# Calculated mean nearest-neighbour distance and surface energy for films that contain aluminium

The table below gives the mean nearest-neighbour distance and surface energy of 8 films that contain aluminium, as calculated with PET-MAD-S 1.6 in UPET.

```
crystal             crystal structure    film  mean nearest-neighbour distance (Å)  surface energy (J/m²)
AlGaS3(100)                      C2/m  22.7 Å                                 2.30                  0.230
Al3In2SbAs4(11-20)                R3m   8.4 Å                                 2.50                  0.629
AlInAs2(11-20)                    R3m   6.2 Å                                 2.48                  0.712
Al2GaAs3(11-20)                  P3m1   8.0 Å                                 2.43                  0.790
Al2B3P5(010)                       Cm   3.4 Å                                 1.96                  0.832
LaAl3Ag(100)                     I4mm   6.6 Å                                 2.71                  1.192
ZnAlPd4(100)                   Pmn2_1   4.1 Å                                 2.52                  1.622
TiNbAlC(11-20)                  P-3m1   7.7 Å                                 2.24                  2.640
```

The largest mean nearest-neighbour distance in the table is found for LaAl3Ag(100) (2.71 Å), and the smallest for Al2B3P5(010) (1.96 Å). In this table, the mean nearest-neighbour distance does not follow the surface energy in any clear way.